For 17 crystals of space group R3m that contain oxygen, formation energy, Debye temperature and volume per atom were calculated with SevenNet at the SevenNet-l3i5+D3(BJ) level, and the results are collected below.

\begin{tabular}{lrrr}
\hline
crystal & formation energy (eV/atom) & elastic Debye temperature (K) & volume per atom (Å³) \\
\hline
MgScGaO4 & -2.76 & 571.3 & 11.36 \\
LiCd5O3F5 & -1.77 & 252.9 & 15.32 \\
Cs2CdSeSO6 & -1.47 & 231.9 & 18.52 \\
AlInCdO4 & -1.94 & 347.2 & 12.49 \\
AlAsO3 & -2.07 & 525.4 & 11.29 \\
ScZnTlO4 & -1.91 & 350.2 & 13.45 \\
MgCd4O5 & -1.31 & 242.7 & 15.80 \\
AlInO3 & -2.34 & 567.7 & 11.07 \\
BaSrSO & -2.41 & 293.0 & 23.89 \\
ZnInTlO4 & -1.22 & 298.7 & 13.95 \\
ScZnInO4 & -2.23 & 435.3 & 12.84 \\
ZnAlTlO4 & -1.73 & 364.8 & 12.03 \\
ZnGaTlO4 & -1.36 & 340.4 & 12.57 \\
ScInO3 & -2.55 & 457.7 & 13.03 \\
MgZnAlGa3O8 & -2.24 & 586.5 & 10.33 \\
ScInCdO4 & -2.11 & 347.6 & 13.96 \\
LuScO3 & -3.63 & 423.8 & 13.06 \\
\hline
\end{tabular}

At 586.5 K, the Debye temperature of MgZnAlGa3O8 is the highest in the set, while Cs2CdSeSO6 comes lowest with 231.9 K. With some exceptions, the crystals whose volume per atom is larger show a lower Debye temperature. For LuScO3 and AlInCdO4, things go the other way: LuScO3 leads in volume per atom with 13.06 Å³ against 12.49 Å³, but its Debye temperature is higher, at 423.8 K compared with 347.2 K. ScZnTlO4 and ZnGaTlO4 also go against the tendency. Although the volume per atom of ScZnTlO4 is larger (13.45 Å³ against 12.57 Å³), its Debye temperature of 350.2 K is higher than the 340.4 K found for ZnGaTlO4. Along ZnAlTlO4 364.8 K, ZnGaTlO4 340.4 K, ZnInTlO4 298.7 K, one element is replaced by the next one down its group, and the Debye temperature goes down at each step.